Summary of volume per atom, density and formation energy for crystals of space group P-62m

The following table summarises volume per atom, density and formation energy for 8 crystals of space group P-62m. The values were computed in UPET 0.3.1 at the PET-OMat-S+D3(BJ) level. Mean atomic masses were determined from the formulae and are not outputs of the calculations.

| crystal | volume per atom (Å³) | mean atomic mass (u) | density (g/cm³) | formation energy (eV/atom) |
|---|---|---|---|---|
| Ga3Se3N | 27.49 | 66 | 3.97 | −0.191 |
| ScB5N6 | 9.34 | 15 | 2.71 | −1.050 |
| Mg6SeS5 | 17.65 | 32 | 3.02 | −1.521 |
| Ca6SeS5 | 23.19 | 40 | 2.86 | −2.205 |
| Zn6SeS5 | 16.54 | 53 | 5.28 | −0.560 |
| BaLiBi | 32.70 | 118 | 5.98 | −0.787 |
| Cd6SeS5 | 20.79 | 76 | 6.08 | −0.559 |
| InB5N6 | 9.87 | 21 | 3.55 | −0.773 |

A higher density mostly goes with a higher formation energy. The tendency does not hold for BaLiBi compared with Ga3Se3N. With density values of 5.98 g/cm³ and 3.97 g/cm³, their formation energies are −0.787 eV/atom and −0.191 eV/atom, so the formation energy of BaLiBi is lower. At the ends of the range of the formation energy stand Ga3Se3N (−0.191 eV/atom) and Ca6SeS5 (−2.205 eV/atom).